# Computed density and volume per atom for a set of crystals that contain carbon

For 17 crystals that contain carbon, the density and volume per atom were calculated with PBE using VASP. The results are given in the table below. The mean atomic mass was not calculated but followed directly from the formula of each crystal.

| crystal | mean atomic mass (u) | density (g/cm³) | volume per atom (Å³) |
|---|---|---|---|
| Hf3C (Cu3Au type) | 137 | 13.39 | 16.97 |
| Cd2C (antifluorite) | 79 | 7.72 | 16.99 |
| Zr2SiC (P4/mmm) | 56 | 6.11 | 15.13 |
| SrTiC (P4/mmm) | 49 | 4.55 | 17.95 |
| CoC2 (I4/mmm) | 28 | 5.39 | 8.52 |
| CsC2 (I4/mmm) | 52 | 4.49 | 19.36 |
| Ti2C5 (C2/m) | 22 | 3.67 | 10.08 |
| W5C (P-6m2) | 155 | 17.63 | 14.62 |
| SiC (Ibam) | 20 | 3.05 | 10.93 |
| Zr2SiC2 (P6/mmm) | 47 | 4.68 | 16.66 |
| Nb3C2 (P6mm) | 61 | 7.25 | 13.86 |
| CdC4 (Im-3m) | 32 | 4.04 | 13.19 |
| Be4Ga2C (C2/m) | 27 | 3.11 | 14.31 |
| B3C2 (I4/mmm) | 11 | 2.14 | 8.77 |
| Li3C4 (P-6m2) | 10 | 1.20 | 13.60 |
| ZnAs2C (P3m1) | 57 | 5.29 | 17.84 |
| CoC3 (Cu3Au type) | 24 | 5.22 | 7.55 |

- The largest volume per atom in the set belonged to CsC2, at 19.36 Å³, while CoC3 had the smallest volume per atom, at 7.55 Å³.
- On the whole, the mean atomic mass and the volume per atom rose together: crystals whose mean atomic mass was higher mostly also had a larger volume per atom.
- Compared with SrTiC, W5C had a higher mean atomic mass (155 u against 49 u) but a smaller volume per atom (14.62 Å³ against 17.95 Å³), contrary to the trend.